# Maximum atomic spin moment and gap between filled and empty levels of point defects in crystals that contain silicon

The 15 point defects in crystals that contain silicon in the table below were treated with HSEsol in VASP 6.6.1, and their calculated maximum atomic spin moment and gap between filled and empty levels are listed. All calculations were carried out on structures relaxed beforehand with PBEsol.

| crystal | crystal structure | defect | max. spin moment of an atom (μB) | gap between filled and empty levels (eV) |
|---|---|---|---|---|
| MgSiO3 | C2/m | 25% Al | 0.501 | 1.66 |
| Si3N4 | P31c | N interstitial, cell of 29 atoms | 0.383 | 2.14 |
| Si3Ge3N8 | Pm | 6.25% C | 0.394 | 1.92 |
| SiO2 | P4_2/mnm | Si vacancy, cell of 23 atoms | 0.484 | 0.00 |
| MgSiN2 | R3m | 12.5% C | 0.395 | 0.00 |
| Si5GeN8 | Pm | 10% Al | 0.244 | 0.00 |
| OsSi | R3 | 12.5% Ir, +1% biaxial strain in the (111) plane | 0.220 | 0.00 |
| CaFeSi2O6 | C2/c | 8.33% N | 3.960 | 1.85 |
| SiGeN2O | P2_1 | 12.5% S | 0.318 | 1.45 |
| Sc2Si2O7 | C2/m | 25% Mg | 0.212 | 0.00 |
| LuNbSi2O8 | I-4m2 | Ga-doped, cell of 36 atoms | 0.087 | 0.00 |
| TiSi2O6 | C222 | Ti vacancy, cell of 35 atoms | 0.746 | 2.44 |
| Li2SiO3 | Cmc2_1 | Si vacancy, cell of 35 atoms | 0.804 | 1.98 |
| Si2GeN4 | Cc | Cr-doped, cell of 28 atoms | 1.908 | 2.50 |
| Si2GeO6 | C2 | In-doped, cell of 36 atoms | 0.174 | 0.00 |

The largest maximum atomic spin moment in the table is that of CaFeSi2O6 with 8.33% N (3.960 μB), and the smallest is that of Ga-doped LuNbSi2O8 (0.087 μB). The gap between filled and empty levels and the maximum atomic spin moment broadly increase together across the table. The comparison of the N interstitial in Si3N4 with MgSiO3 with 25% Al runs counter to this trend. Although the N interstitial in Si3N4 has the larger gap between filled and empty levels of the two (2.14 eV against 1.66 eV), its maximum atomic spin moment is smaller (0.383 μB against 0.501 μB). The same holds for SiGeN2O with 12.5% S relative to the Si vacancy in SiO2. Although the gap between filled and empty levels of SiGeN2O with 12.5% S (1.45 eV) is larger than that of the Si vacancy in SiO2 (0.00 eV), the maximum atomic spin moment of SiGeN2O with 12.5% S (0.318 μB) is smaller than that of the Si vacancy in SiO2 (0.484 μB).